## Density and volume per atom across crystals of three elements

What follows are the calculated density and volume per atom of 9 crystals of three elements. The method was PBEsol+D3, and the program was VASP 6.6.1. No calculation was needed for the mean atomic mass. The chemical formula fixes it.

```
crystal           density (g/cm³)  mean atomic mass (u)  volume per atom (Å³)
TlCu2S2 (I4/mmm)              7.4                 79.12                 17.73
AgGaS2 (I-42d)                4.9                 60.43                 20.33
Sr3SnO (Pm-3m)                5.1                 79.51                 25.89
BPO4 (I-4)                    2.8                 17.63                 10.36
MgGeP2 (I-42d)                3.1                 39.72                 21.43
MgAl2C2 (P-3m1)               3.0                 20.46                 11.15
SrAuSi3 (I4mm)                6.6                 73.77                 18.58
BiClO (P4/nmm)                8.0                 86.81                 18.00
BaTiO3 (P4mm)                 6.1                 46.64                 12.62
```

Of all the crystals here, BiClO has the highest density, at 8.0 g/cm³. BPO4 has the lowest, at 2.8 g/cm³. As a rule, the density is higher where the mean atomic mass is higher. Sr3SnO and SrAuSi3 break the pattern. The mean atomic mass of Sr3SnO, 79.51 u, is higher than the 73.77 u of SrAuSi3. Even so, its density is lower: 5.1 g/cm³ against 6.6 g/cm³. Why is Sr3SnO less dense than SrAuSi3 despite its heavier atoms? The answer lies in volume. An atom of Sr3SnO takes up 25.89 Å³ on average. An atom of SrAuSi3 takes up 18.58 Å³, and that difference outweighs the mass. By mean atomic mass, TlCu2S2 and Sr3SnO are close to twins, at 79.12 u and 79.51 u. By density, they are clearly apart, at 7.4 g/cm³ and 5.1 g/cm³.